# Table of calculated elastic constant C44, Debye temperature and elastic constant C13 for crystals that contain aluminium

The table below lists the elastic constant C44, Debye temperature and elastic constant C13 of 15 crystals that contain aluminium, calculated at the PET-OMat-S level with UPET.

| crystal | structure | C44 (GPa) | elastic Debye temperature (K) | C13 (GPa) |
|---|---|---|---|---|
| Al3Co2Ir | P4/mmm | 129.32 | 505.42 | 129 |
| Al3NiIrRu | P3m1 | 76.57 | 441.11 | 114 |
| Al5Fe3 | P4/mmm | 136.49 | 646.86 | 99 |
| TiTaAl2 | P4/mmm | 113.44 | 405.13 | 97 |
| TiAl4Ag2Mo | P4/mmm | 54.67 | 320.04 | 97 |
| NdAlO3 | R-3c | 112.78 | 627.57 | 89 |
| Al9Ni2Pt | P4/mmm | 21.75 | 341.22 | 81 |
| Al6NiRu | P-6m2 | 44.09 | 433.27 | 49 |
| AlIn3Sb3As | R3m | 25.11 | 213.79 | 46 |
| Al2Se3 | R-3c | 31.54 | 343.47 | 43 |
| Sr3AlN3 | P6_3/m | 36.56 | 356.63 | 42 |
| AlIn4P5 | R3m | 29.51 | 318.08 | 32 |
| AlIn4As2P3 | R3m | 26.76 | 286.06 | 30 |
| AlIn2Sb2P | P3m1 | 20.36 | 233.61 | 24 |
| Al3Bi2As | P3m1 | 23.97 | 236.34 | 22 |

Across the table, the elastic constant C13 generally follows the elastic constant C44: where the elastic constant C44 is higher, the elastic constant C13 is usually higher too. This trend does not hold for every pair, however. Of Sr3AlN3 and Al9Ni2Pt, Sr3AlN3 has the higher elastic constant C44 (36.56 GPa against 21.75 GPa), yet its elastic constant C13 (42 GPa) is lower than that of Al9Ni2Pt (81 GPa). Another case of this kind is TiTaAl2, whose elastic constant C44 of 113.44 GPa exceeds the 76.57 GPa of Al3NiIrRu, yet whose elastic constant C13 of 97 GPa is lower than the corresponding 114 GPa. The 3 crystals that contain phosphorus have a mean elastic constant C13 of 29 GPa, while the remaining ones average 76 GPa.